### Calculated lattice parameter a, maximum zone-centre phonon frequency without LO shift and heat capacity at 300 K of crystals of space group I4/mmm that contain silicon

Listed below are 11 crystals of space group I4/mmm that contain silicon together with their lattice parameter a, maximum zone-centre phonon frequency without LO shift and heat capacity at 300 K. Each value is the result of a PET-OMAD-S calculation performed in UPET 0.3.1.

```
crystal   a (Å)  max. phonon at Γ, no LO shift (cm⁻¹)  isobaric heat capacity at 300 K (J/(K·mol of atoms))
WSi2      3.204                                425.45                                                  21.7
YCo2Si2   3.828                                415.03                                                  21.8
HfNi2Si2  3.707                                522.96                                                  22.1
ZrNi2Si2  3.735                                491.99                                                  22.2
YRu2Si2   4.133                                393.02                                                  22.3
LaIr2Si2  4.078                                404.70                                                  22.6
LuCu2Si2  3.856                                473.46                                                  22.8
CaPd2Si2  4.158                                383.98                                                  23.5
SrPd2Si2  4.264                                316.03                                                  23.8
SrAg2Si2  4.335                                410.45                                                  24.0
BaZn2Si2  4.444                                386.93                                                  24.3
```

No crystal in the table exceeds the maximum zone-centre phonon frequency without LO shift of HfNi2Si2, which is 522.96 cm⁻¹, and none falls below that of SrPd2Si2, which is 316.03 cm⁻¹. A larger lattice parameter a mostly goes together with a lower maximum zone-centre phonon frequency without LO shift in this table. One departure from the trend concerns ZrNi2Si2 and WSi2. With a lattice parameter a of 3.735 Å, ZrNi2Si2 lies above WSi2 at 3.204 Å, but its maximum zone-centre phonon frequency without LO shift, 491.99 cm⁻¹, is higher than that of WSi2, 425.45 cm⁻¹. The tendency likewise fails for SrAg2Si2 relative to YRu2Si2. With values of 4.335 Å and 4.133 Å, the lattice parameter a of SrAg2Si2 is larger, whereas its maximum zone-centre phonon frequency without LO shift (410.45 cm⁻¹) is higher than that of YRu2Si2 (393.02 cm⁻¹).